## Results for crystals of space group Fmm2: refractive index, effective electron mass and lattice parameter c

Using PBEsol in VASP, we computed the refractive index, effective electron mass and lattice parameter c of 9 crystals of space group Fmm2. The table summarizes these results.

```
crystal      long-wavelength refractive index  electron mass (mₑ)   c (Å)
Si3SnO8                                  1.46               0.878  13.653
ZrSi3O8                                  1.48               0.743  13.966
HfSi3O8                                  1.46               0.664  13.862
Cs2TeBr3Cl3                              1.95               0.492  10.705
Cs2SnBr3Cl3                              1.81               0.429  10.627
Cs2TeI3Cl3                               2.12               0.397  11.365
Al2In2AsP3                               3.17               0.310  11.432
Na4Mg2SeS3                               1.90               0.281  12.896
Na4Mg2Se3S                               1.96               0.251  13.210
```

We observe an inverse trend between the refractive index and the effective electron mass. Exceptions may occur. Cs2TeI3Cl3 and Na4Mg2SeS3 form an exception. Cs2TeI3Cl3 leads in refractive index, with 2.12 against 1.90. Its effective electron mass is larger nonetheless, with 0.397 mₑ against 0.281 mₑ. For the 3 crystals that contain oxygen, the refractive index averages 1.47. For the others, it averages 2.15.